## Computed formation energy, lattice parameter c and volume per atom of crystals of space group C222

For 7 crystals of space group C222, the table gives the formation energy, lattice parameter c and volume per atom calculated with r2SCAN+SOC in the unnamed code.

| crystal | formation energy (eV/atom) | c (Å) | volume per atom (Å³) |
|---|---|---|---|
| Ti2NbGe6 | -0.377 | 6.79 | 15.9 |
| Ti2TaGe6 | -0.337 | 6.78 | 15.8 |
| Ti2VGe6 | -0.303 | 6.71 | 15.3 |
| TiNb2Si6 | -0.542 | 6.58 | 14.4 |
| TiTa2Si6 | -0.496 | 6.56 | 14.2 |
| TiMo2Si6 | -0.471 | 6.46 | 13.5 |
| TiV2Si6 | -0.481 | 6.39 | 13.0 |

With 15.9 Å³, Ti2NbGe6 has the largest volume per atom listed, while TiV2Si6 has the smallest at 13.0 Å³. Ranked by volume per atom, the crystals fall in precisely the same order as when ranked by lattice parameter c. A mean volume per atom of 15.7 Å³ is found for the 3 crystals that contain germanium, against 13.8 Å³ for the others. Volume per atom follows no single direction along Ti2VGe6 15.3 Å³, Ti2NbGe6 15.9 Å³, Ti2TaGe6 15.8 Å³, where one element moves down its group.